## Crystals of space group P4/mmm: effective electron mass, density and formation energy

Here we compare 8 crystals of space group P4/mmm. For each one the table gives the effective electron mass, density and formation energy. The values come from HSE06 calculations in VASP.

```
crystal     electron mass (mₑ)  density (g/cm³)  formation energy (eV/atom)
NaMg4As2P                  0.4             2.66                      -0.660
KMg4As2P                   0.4             2.66                      -0.745
CsRbPb2Br6                 0.2             4.38                      -1.421
LaYAl2O6                   0.5             6.06                      -3.445
NaSr2AuO4                  0.6             6.43                      -1.822
Sr2LiAuO4                  0.9             6.59                      -1.917
CeSnO4                     0.3             7.42                      -2.468
LaLuAl2O6                  0.5             7.49                      -3.383
```

The mean density is 6.80 g/cm³ for the 5 crystals that contain oxygen and 3.23 g/cm³ for all others. The table shows a trend. The formation energy is usually lower in crystals whose density is higher. LaYAl2O6 has a density of 6.06 g/cm³ and a formation energy of -3.445 eV/atom. Sr2LiAuO4 has a higher density, 6.59 g/cm³. Its formation energy, -1.917 eV/atom, is nonetheless higher. This pair goes against the trend.